### Computed minimum optical phonon frequency, band gap and shear modulus of crystals of space group P-43m

In VASP 6.6.1, we ran PBEsol calculations on 10 crystals of space group P-43m. The table holds the resulting minimum optical phonon frequency, band gap and shear modulus.

| crystal | min. optical phonon at Γ (cm⁻¹) | band gap (eV) | shear modulus (GPa) |
|---|---|---|---|
| GaIn3N4 | 118 | 0.000 | 61.9 |
| NaSrIn3P4 | 63 | 0.339 | 11.5 |
| SrLiIn3P4 | 57 | 0.413 | 13.4 |
| AlB3As4 | 139 | 0.778 | 82.8 |
| Mg3Ag2Te4 | 22 | 0.818 | 10.6 |
| Be4TeSe3 | 116 | 1.857 | 49.4 |
| K4SnS4 | 45 | 1.896 | 9.2 |
| K4TiSe4 | 35 | 2.087 | 9.1 |
| Rb4HfSe4 | 27 | 2.514 | 7.5 |
| Al3BN4 | 332 | 3.236 | 145.5 |

The highest shear modulus in the table belongs to Al3BN4 and the lowest shear modulus to Rb4HfSe4. Crystals with a higher minimum optical phonon frequency tend to have a higher shear modulus as well. K4TiSe4 and Mg3Ag2Te4 go against this tendency. The minimum optical phonon frequency is 35 cm⁻¹ for K4TiSe4 and 22 cm⁻¹ for Mg3Ag2Te4, so it is higher for K4TiSe4, but the shear modulus of K4TiSe4 is lower: 9.1 GPa compared with 10.6 GPa.